Collected here are 10 films with (001) faces together with their ionisation energy, minimum direct gap and electron affinity, as calculated in VASP 6.6.1 with SCAN. All structures had been relaxed with PBE before the properties were calculated with a different method.

<table>
<tr><th>crystal</th><th>crystal structure</th><th>film</th><th>ionisation energy (eV)</th><th>minimum direct gap (eV)</th><th>electron affinity (eV)</th></tr>
<tr><td>SiO2(001)</td><td>P4_12_12</td><td>8.9 Å</td><td>8.51</td><td>4.021</td><td>4.510</td></tr>
<tr><td>SiGeO4(001)</td><td>P2_1/c</td><td>9.4 Å</td><td>7.55</td><td>3.152</td><td>4.398</td></tr>
<tr><td>Ga2Ge2O7(001)</td><td>C2/c</td><td>4.6 Å</td><td>7.25</td><td>3.163</td><td>4.113</td></tr>
<tr><td>TiO2(001)</td><td>Pbcn</td><td>7.4 Å</td><td>6.98</td><td>2.475</td><td>4.505</td></tr>
<tr><td>PbCO3(001)</td><td>Pnma</td><td>17.1 Å</td><td>6.30</td><td>3.663</td><td>2.639</td></tr>
<tr><td>Si(001)</td><td>diamond</td><td>4.1 Å, H-capped</td><td>5.91</td><td>2.824</td><td>3.378</td></tr>
<tr><td>TlI(001)</td><td>rock salt</td><td>7.1 Å</td><td>5.68</td><td>3.099</td><td>2.597</td></tr>
<tr><td>CsGaS2(001)</td><td>C2/c</td><td>13.8 Å</td><td>5.48</td><td>3.005</td><td>2.470</td></tr>
<tr><td>PbSe(001)</td><td>rock salt</td><td>12.4 Å</td><td>4.73</td><td>1.251</td><td>3.482</td></tr>
<tr><td>Mg2ZnO3(001)</td><td>Immm</td><td>18.1 Å</td><td>4.60</td><td>1.918</td><td>2.683</td></tr>
</table>

Among these crystals, PbSe(001) has the smallest minimum direct gap, 1.251 eV, and SiO2(001) the largest, 4.021 eV. On the whole, the minimum direct gap is larger where the ionisation energy is higher, although the rule is not strict. One exception is TiO2(001), which has a higher ionisation energy than TlI(001) (6.98 eV against 5.68 eV) but a smaller minimum direct gap (2.475 eV against 3.099 eV).